The table below lists the density of states near the Fermi level and maximum atomic spin moment of 7 crystals that contain lanthanum, all calculated with RPBE in SIESTA. The crystal structures were relaxed with PBEsol beforehand. Whether all of these crystals can be made is not something these calculations show. A few exist only on paper.

| crystal | DOS within 0.2 eV of the Fermi level (states/eV per atom) | max. spin moment of an atom (μB) |
|---|---|---|
| LaFe2BiO6 (R32) | 0.51 | 2.88 |
| LaFeO3 (R-3c) | 0.48 | 2.80 |
| LaCoCuGe2 (I-4m2) | 0.73 | 0.93 |
| La2TiCuO6 (Fm-3m) | 0.43 | 0.00 |
| LaScFe4 (F-43m) | 0.96 | 2.12 |
| LaCoAuGe2 (I-4m2) | 0.51 | 1.33 |
| LaCoAgGe2 (I-4m2) | 0.68 | 1.25 |

There is no clear trend linking density of states near the Fermi level to maximum atomic spin moment among these crystals. For the 3 crystals that contain oxygen, the density of states near the Fermi level averages 0.47 states/eV per atom. The others average 0.72 states/eV per atom.